### Calculated formation energy, lattice parameter a and shear modulus of crystals of space group P2 that contain germanium

This table contains 7 crystals of space group P2 that contain germanium. Their formation energy, lattice parameter a and shear modulus were computed with PET-MAD-S 1.6 in UPET 0.3.1.

```
crystal       formation energy (eV/atom)   a (Å)  shear modulus (GPa)
Si4GeSn3                           0.141  5.8695                34.76
Ta2SiGe2PbC2                       0.395  5.0589                25.73
TaSi2Ge2PbC2                       0.457  4.9410                38.53
Si10GeSn5                          0.133  5.7870                38.28
ZrTaSi2Ge2                        -0.412  5.0399                95.75
TaNbGe4                           -0.262  4.9649               115.35
ZrWGe4                            -0.177  6.8499                91.77
```

- Values of shear modulus extend from 25.73 GPa, calculated for Ta2SiGe2PbC2, up to 115.35 GPa, calculated for TaNbGe4.
- As a rule, crystals whose formation energy is higher have a lower shear modulus.
- One departure is seen for TaSi2Ge2PbC2, whose formation energy of 0.457 eV/atom is higher than the 0.141 eV/atom of Si4GeSn3, while its shear modulus of 38.53 GPa is higher than the 34.76 GPa of Si4GeSn3.